# Values of net spin moments per atom in a set of crystals that contain manganese

We calculated the net spin moments per atom of 19 crystals that contain manganese with r2SCAN, using VASP 6.6.1, and list them in the following table. The structures had been relaxed with PBE+U before these calculations. Unlike the calculated columns, the mean atomic mass comes from the formula.

| crystal | structure | net moment per atom (μB) | mean atomic mass (u) |
|---|---|---|---|
| Mn4In2O9 | C2/m | 1.000 | 40 |
| Ta2MnZn2O8 | C2/c | 0.000 | 52 |
| Mn2SbPO6 | Cmcm | 0.000 | 36 |
| Na14Mn2O9 | P-3 | 0.400 | 23 |
| Mn2CrPO7 | Cm | 1.000 | 28 |
| Y2MnCoO6 | P2_1/c | 0.600 | 39 |
| Ba5ScMn2O10 | I4/mmm | 0.389 | 56 |
| ZrMnAgO4 | Imma | 0.000 | 45 |
| NaMnIrO4 | P4_322 | 0.429 | 48 |
| Li5Mn3P4O16 | Pm | 0.500 | 21 |
| Sr2MnSi2O8 | P4bm | 0.231 | 32 |
| Li2MgMnF7 | Ima2 | 0.364 | 21 |
| BaScMn4O7 | C2 | 0.000 | 40 |
| NaLiMn2F7 | Imm2 | 0.818 | 25 |
| SrMn3O6 | C2/m | 1.100 | 35 |
| SrMn2F8 | I422 | 0.000 | 32 |
| LiMnCdF6 | C2/c | 0.445 | 32 |
| RbSrMnO3 | Cmce | 0.667 | 46 |
| KMn2CdF7 | Imma | 0.000 | 36 |

Compared across the table, net spin moment per atom and mean atomic mass follow no evident pattern.